# Maximum zone-centre phonon frequency without LO shift, elastic constant C13 and lattice parameter a for a set of crystals of space group P3m1 that contain selenium

This table gives calculated values of maximum zone-centre phonon frequency without LO shift, elastic constant C13 and lattice parameter a for 10 crystals of space group P3m1 that contain selenium. The calculations were done with SevenNet-l3i5 in SevenNet 0.13.0.

```json
[
  {"crystal": "Cd2HgSeS2", "max. phonon at Γ, no LO shift (cm⁻¹)": 264, "C13 (GPa)": 36, "a (Å)": 4.282},
  {"crystal": "LiBSe2", "max. phonon at Γ, no LO shift (cm⁻¹)": 717, "C13 (GPa)": 23, "a (Å)": 3.547},
  {"crystal": "MgZn2CdSe4", "max. phonon at Γ, no LO shift (cm⁻¹)": 283, "C13 (GPa)": 32, "a (Å)": 4.188},
  {"crystal": "Cd6TeSe2S3", "max. phonon at Γ, no LO shift (cm⁻¹)": 261, "C13 (GPa)": 33, "a (Å)": 4.337},
  {"crystal": "Mn2HgTe2Se", "max. phonon at Γ, no LO shift (cm⁻¹)": 183, "C13 (GPa)": 28, "a (Å)": 4.493},
  {"crystal": "MnCd2SeS2", "max. phonon at Γ, no LO shift (cm⁻¹)": 266, "C13 (GPa)": 39, "a (Å)": 4.196},
  {"crystal": "Mg2Cd2SeS3", "max. phonon at Γ, no LO shift (cm⁻¹)": 344, "C13 (GPa)": 35, "a (Å)": 4.165},
  {"crystal": "ZnHgSe2", "max. phonon at Γ, no LO shift (cm⁻¹)": 186, "C13 (GPa)": 32, "a (Å)": 4.238},
  {"crystal": "MgHg2SeS2", "max. phonon at Γ, no LO shift (cm⁻¹)": 287, "C13 (GPa)": 31, "a (Å)": 4.238},
  {"crystal": "ZnPbTeSe", "max. phonon at Γ, no LO shift (cm⁻¹)": 176, "C13 (GPa)": 19, "a (Å)": 4.212}
]
```

The maximum zone-centre phonon frequency without LO shift ranges from 176 cm⁻¹ for ZnPbTeSe up to 717 cm⁻¹ for LiBSe2. The maximum zone-centre phonon frequency without LO shift and the lattice parameter a tend to move in opposite directions in this table, although not without exception. Compare Cd2HgSeS2 with ZnPbTeSe. Although Cd2HgSeS2 has the higher maximum zone-centre phonon frequency without LO shift of the two (264 cm⁻¹ and 176 cm⁻¹), its lattice parameter a of 4.282 Å is larger than the 4.212 Å of ZnPbTeSe. The same thing happens with MgHg2SeS2 and MnCd2SeS2. Although MgHg2SeS2 has a higher maximum zone-centre phonon frequency without LO shift than MnCd2SeS2 (287 cm⁻¹ versus 266 cm⁻¹), its lattice parameter a is larger (4.238 Å versus 4.196 Å).